**Log entry: density, volume per atom and minimum optical phonon frequency of crystals of space group P-6m2**

I calculated the density, volume per atom and minimum optical phonon frequency of 9 crystals of space group P-6m2 with SevenNet-0 in SevenNet, and the table below lists the results.

| crystal | density (g/cm³) | volume per atom (Å³) | min. optical phonon at Γ (cm⁻¹) |
|---|---|---|---|
| Ta3Cu5 | 12.2 | 14.64 | −40 |
| TiTaCN | 9.8 | 10.81 | 54 |
| CoNi2Pd | 9.6 | 12.17 | 62 |
| TiCo2Ag | 8.1 | 14.00 | 69 |
| HgPb5Se2S4 | 6.2 | 34.02 | 12 |
| Mn3Al3Rh2 | 6.1 | 15.41 | −80 |
| Y2GaInO6 | 5.5 | 13.74 | 66 |
| LiSc4Pb | 4.6 | 23.49 | −55 |
| Sc2AlInO6 | 4.5 | 12.05 | −118 |

Of all rows, HgPb5Se2S4 shows the largest volume per atom, at 34.02 Å³. The smallest volume per atom belongs to TiTaCN, at 10.81 Å³. There is no clear trend linking the minimum optical phonon frequency to the volume per atom across these rows. A note on the phonon frequencies: I list imaginary frequencies as negative numbers. Where one appears, the structure is not stable in this form.